**A table of density of states near the Fermi level and maximum shift of a host atom for point defects in crystals that contain nitrogen**

The table below lists the density of states near the Fermi level and maximum shift of a host atom of 9 point defects in crystals that contain nitrogen, all calculated with PBEsol in the unnamed plane-wave code.

```
crystal,crystal structure,defect,DOS within 0.4 eV of the Fermi level (states/eV per atom),max. shift of a host atom (Å)
AlGaAsN,P3m1,"N vacancy, cell of 35 atoms",0.20,0.9
Sc3TiN4,Pm-3m,"Sc vacancy, cell of 31 atoms",0.11,0.2
YSc4N5,I4/mmm,"Y vacancy, cell of 49 atoms",0.22,0.1
Hf3CN2,Immm,"Hf vacancy (site 1 of 2), cell of 29 atoms",0.21,0.1
Hf2Ti3C2N3,R3m,"N vacancy (site 3 of 3), cell of 39 atoms",0.31,0.1
Hf2AlN,P6_3/mmc,"Al-on-Hf antisite, cell of 32 atoms",0.33,0.1
AlW2N,P6_3/mmc,"W-on-Al antisite, cell of 32 atoms",0.61,0.1
Hf2InN,P6_3/mmc,"Hf-on-In antisite, cell of 32 atoms",0.43,0.0
Zr3CN,R-3,"C-on-N antisite, cell of 30 atoms",0.61,0.0
```

Crystals with a higher density of states near the Fermi level tend to have a smaller maximum shift of a host atom, although the trend is not strict. Not every pair follows this pattern. Compare the W-on-Al antisite in AlW2N and the Hf-on-In antisite in Hf2InN: the W-on-Al antisite in AlW2N has the higher density of states near the Fermi level, 0.61 states/eV per atom to 0.43 states/eV per atom, and still its maximum shift of a host atom, 0.1 Å, is larger than the 0.0 Å of the Hf-on-In antisite in Hf2InN.